Crystals that contain scandium: density, basal-plane Drude plasma energy, basal-plane product of resistivity and mean free path and mean nearest-neighbour distance

The density, basal-plane Drude plasma energy, basal-plane product of resistivity and mean free path and mean nearest-neighbour distance of 12 crystals that contain scandium are given in the table. All of them were obtained from calculations with r2SCAN in the unnamed code.

```
crystal  structure  density (g/cm³)  basal-plane Drude plasma energy (eV)  basal-plane product of resistivity and mean free path (×10⁻¹⁶ Ω m²)  mean nearest-neighbour distance (Å)
ScP2        P6/mmm            3.558                                 8.855                                                                6.295                               2.5332
ScC2        P6/mmm            4.570                                 6.962                                                                8.053                               1.8898
ScVN2         R-3m            5.270                                 4.524                                                                9.612                               2.1132
ScCu3       I4/mmm            7.049                                 5.577                                                                9.988                               2.6745
Sc2Co       I4/mcm            4.464                                 3.668                                                               10.463                               2.7013
Sc2GaAg     P4/mmm            5.720                                 4.316                                                               12.407                               2.9325
Sc3N2         R-3m            3.796                                 3.371                                                               12.835                               2.2040
Sc2GaC2     I4/mmm            4.438                                 4.231                                                               14.361                               2.0390
Sc2AsS        R-3m            4.273                                 4.875                                                               14.449                               2.6722
Y2Sc2O      P4/mmm            4.304                                 3.141                                                               15.650                               2.5245
Sc2AsO        R-3m            4.868                                 3.893                                                               15.668                               2.4311
ScHfAl      P4/nmm            6.295                                 3.048                                                               16.333                               2.9412
```

- On the whole, the basal-plane Drude plasma energy goes down as the basal-plane product of resistivity and mean free path goes up: where the basal-plane product of resistivity and mean free path is larger, the basal-plane Drude plasma energy is mostly lower.
- An example that does not fit is Sc2AsS, whose basal-plane product of resistivity and mean free path of 14.449 ×10⁻¹⁶ Ω m² is larger than the 10.463 ×10⁻¹⁶ Ω m² of Sc2Co, while its basal-plane Drude plasma energy, at 4.875 eV, is higher than the 3.668 eV of Sc2Co.
- Of the crystals in the table, ScHfAl has the largest basal-plane product of resistivity and mean free path (16.333 ×10⁻¹⁶ Ω m²) and ScP2 the smallest basal-plane product of resistivity and mean free path (6.295 ×10⁻¹⁶ Ω m²).